For each of 17 crystals that contain phosphorus, the table gives the minimum optical phonon frequency, Debye temperature and formation energy as calculated with PET-OMAD-S+D3(BJ) in UPET.

| crystal | min. optical phonon at Γ (cm⁻¹) | elastic Debye temperature (K) | formation energy (eV/atom) |
|---|---|---|---|
| B5SbAs2P2 (I-4m2) | 109 | 649.89 | -0.0629 |
| Zn2SiGeP4 (I-4) | 95 | 446.67 | -0.2315 |
| InPS4 (I-4) | 85 | 275.36 | -0.4816 |
| Al4GaP5 (Imm2) | 85 | 481.68 | -0.4828 |
| Al5As2P3 (Imm2) | 74 | 437.41 | -0.4475 |
| Al3AsPN (P3m1) | 73 | 438.54 | -0.4769 |
| Al5InP6 (Cm) | 72 | 443.72 | -0.4489 |
| Al4Ga2AsP5 (Cm) | 67 | 437.22 | -0.4412 |
| AlGaInP3 (Imm2) | 66 | 364.01 | -0.3317 |
| NaSrIn3P4 (P-43m) | 62 | 200.93 | -0.2411 |
| Ga5As2P3 (Imm2) | 61 | 361.00 | -0.3300 |
| Ga5As3P2 (Imm2) | 60 | 338.96 | -0.3084 |
| Al5SbAs2P2 (I-4m2) | 58 | 374.44 | -0.3298 |
| Al2Ga3As2P3 (R3m) | 46 | 382.14 | -0.3713 |
| In5As2P3 (Imm2) | 44 | 262.86 | -0.1396 |
| AlIn2AsP2 (P3m1) | 40 | 298.25 | -0.2145 |
| Al3In5P4N4 (P3m1) | 26 | 343.02 | -0.1856 |

Crystals with a higher minimum optical phonon frequency tend to have a higher Debye temperature. An exception is InPS4: its minimum optical phonon frequency is higher than that of Al2Ga3As2P3 (85 cm⁻¹ against 46 cm⁻¹), yet its Debye temperature is lower (275.36 K against 382.14 K).

A further exception is NaSrIn3P4. Its minimum optical phonon frequency of 62 cm⁻¹ is higher than the 26 cm⁻¹ of Al3In5P4N4, yet its Debye temperature of 200.93 K is lower than the 343.02 K of Al3In5P4N4. No crystal in the table exceeds B5SbAs2P2 in minimum optical phonon frequency (109 cm⁻¹), and none falls below Al3In5P4N4 (26 cm⁻¹).